### Computed values of mean nearest-neighbour distance, minimum direct gap and ionisation energy in single layers

Each row of the table is one of 8 single layers. The columns hold mean nearest-neighbour distance, minimum direct gap and ionisation energy. These were obtained from calculations with PBE in VASP 6.6.1.

| crystal | mean nearest-neighbour distance (Å) | minimum direct gap (eV) | ionisation energy (eV) |
|---|---|---|---|
| Zn3GeTeSe2S | 2.41 | 1.34 | 4.98 |
| BiSb5Se9 | 2.85 | 0.76 | 5.50 |
| MgSnP2S6 | 2.20 | 2.41 | 5.79 |
| YGeSbSe4 | 2.68 | 1.39 | 5.80 |
| ZnCdI4 | 2.91 | 2.27 | 6.27 |
| Sc4Se3S3 | 2.57 | 1.56 | 6.49 |
| Cd2Br3Cl | 2.76 | 3.26 | 7.34 |
| Mg2Br3Cl | 2.63 | 4.84 | 7.39 |

No clear tendency links the ionisation energy to the mean nearest-neighbour distance in these data.